Below are minimum direct gaps of 9 crystals of space group Pm. None of the values is measured. They were computed in VASP with HSEsol. The structures were relaxed beforehand with r2SCAN. The mean atomic mass column needs no calculation. The formula alone fixes it.

| crystal | mean atomic mass (u) | minimum direct gap (eV) |
|---|---|---|
| SiGe5P8 | 46 | 0.4 |
| Si11Ge5 | 42 | 0.9 |
| Si7Ge | 34 | 0.9 |
| HfWO5 | 63 | 1.8 |
| Al3Ga5C6 | 36 | 1.9 |
| TaNbV2O10 | 38 | 2.4 |
| Ge5SnN8 | 42 | 3.0 |
| La2Lu2N3F3 | 73 | 3.0 |
| ScAl3B4N8 | 18 | 3.6 |

The largest minimum direct gap belongs to ScAl3B4N8, at 3.6 eV. The smallest belongs to SiGe5P8, at 0.4 eV. The minimum direct gap and the mean atomic mass show no clear relation in this table. Split the table by whether the crystals contain silicon. The 3 that do average 0.7 eV in minimum direct gap. The rest average 2.6 eV.